The table below lists outward shift of the neighbours, defect formation energy and maximum shift of a host atom for 20 point defects in crystals that contain arsenic, all calculated with MACE-MPA-0 in MACE.

| crystal | crystal structure | defect | mean outward shift of neighbours (Å) | defect formation energy (eV) | max. shift of a host atom (Å) |
|---|---|---|---|---|---|
| GaIn2SbAs2 | P3m1 | Sb-on-Ga antisite (next to 3 As and 1 Sb), cell of 36 atoms | 0.2 | 0.889 | 0.219 |
| Al3As2P | C222 | Al-on-As antisite (site 1 of 3), cell of 24 atoms | 0.1 | 2.607 | 0.093 |
| GaAlAs2 | R3m | As-on-Ga antisite (site 2 of 2), cell of 32 atoms | 0.1 | 1.586 | 0.059 |
| NiIrAs | P4/nmm | As-on-Ir antisite, cell of 24 atoms | 0.0 | 0.667 | 0.233 |
| Al2GaIn2As5 | R3m | Ga-on-Al antisite (site 2 of 2), cell of 30 atoms | 0.0 | 0.270 | 0.022 |
| AlGa3As2P2 | R3m | Ga-on-Al antisite, cell of 32 atoms | 0.0 | 0.243 | 0.015 |
| TaNbAs2 | Imm2 | Ta-on-Nb antisite, −2.4% biaxial strain in the (001) plane, cell of 36 atoms | 0.0 | 0.365 | 0.008 |
| WAs2 | C2/m | As vacancy (8-fold site), cell of 35 atoms | 0.0 | 1.816 | 0.166 |
| Al6Sb3AsP2 | Pmm2 | Al vacancy (site 1 of 6), cell of 23 atoms | 0.0 | 4.077 | 0.201 |
| CaHfAs2 | R-3m | Ca vacancy, −0.5% biaxial strain in the (0001) plane, cell of 27 atoms | 0.0 | 3.476 | 0.080 |
| Ga2InAs3 | Pmm2 | As-on-In antisite, cell of 24 atoms | -0.1 | 1.316 | 0.074 |
| In6Sb2As3P | P3m1 | P-on-As antisite (site 3 of 3), cell of 36 atoms | -0.1 | 0.075 | 0.081 |
| Al2GaAsP2 | P3m1 | Al vacancy (next to 4 P), cell of 23 atoms | -0.1 | 3.804 | 0.105 |
| AlIn2As2P | Imm2 | Al vacancy, cell of 29 atoms | -0.2 | 2.926 | 0.397 |
| Al2InAsP2 | Imm2 | As vacancy, cell of 29 atoms | -0.2 | 2.148 | 0.564 |
| Ga2In3As4P | R3m | As vacancy (site 2 of 4), cell of 29 atoms | -0.2 | 2.618 | 0.608 |
| Ga7InAs8 | Cm | Ga vacancy (site 6 of 7), cell of 31 atoms | -0.2 | 2.393 | 0.284 |
| Al3In3Sb5As | Pmm2 | Sb vacancy (site 1 of 5), cell of 23 atoms | -0.3 | 2.207 | 0.813 |
| In4As3P | R3m | As vacancy (site 3 of 3), cell of 31 atoms | -0.4 | 1.843 | 0.462 |
| Ga2SbAs | P-4m2 | Sb vacancy, cell of 31 atoms | -0.6 | 1.908 | 0.679 |

Sorting by maximum shift of a host atom mostly sorts by outward shift of the neighbours in reverse: crystals with a larger maximum shift of a host atom generally show a smaller outward shift of the neighbours. The trend breaks for the Sb-on-Ga antisite in GaIn2SbAs2 and the As-on-In antisite in Ga2InAs3. With 0.219 Å against 0.074 Å, the maximum shift of a host atom of the Sb-on-Ga antisite in GaIn2SbAs2 is larger, while its outward shift of the neighbours of 0.2 Å is larger than the -0.1 Å of the As-on-In antisite in Ga2InAs3. Likewise, the As-on-Ir antisite in NiIrAs has a larger maximum shift of a host atom than the P-on-As antisite in In6Sb2As3P (0.233 Å against 0.081 Å), but an outward shift of the neighbours that is larger (0.0 Å against -0.1 Å). Of all the crystals listed, the Sb vacancy in Al3In3Sb5As has the largest maximum shift of a host atom (0.813 Å) and the Ta-on-Nb antisite in TaNbAs2 the smallest (0.008 Å). We treat the defects as neutral and take the pure elements as the source and sink for exchanged atoms.